The table below lists the formation energy and bulk modulus of 6 crystals of two elements, calculated with LAK in VASP.

\begin{tabular}{lrrr}
\hline
crystal & structure & formation energy (eV/atom) & bulk modulus (GPa) \\
\hline
GaAs & zinc blende & -0.488 & 67 \\
TiO2 & fluorite & -3.139 & 289 \\
LiMg & CsCl type & -0.054 & 28 \\
SiSn & zinc blende & 0.188 & 61 \\
GaP & zinc blende & -0.582 & 80 \\
Mg3Pd & Cu3Au type & -0.325 & 62 \\
\hline
\end{tabular}

- The formation energy tends to be lower where the bulk modulus is higher, although the trend is not strict.
- One departure from the trend involves SiSn and LiMg: SiSn has the higher bulk modulus of the two (61 GPa versus 28 GPa) but the higher formation energy (0.188 eV/atom versus -0.054 eV/atom).
- Of all entries, TiO2 shows the highest bulk modulus, 289 GPa, and LiMg the lowest, 28 GPa.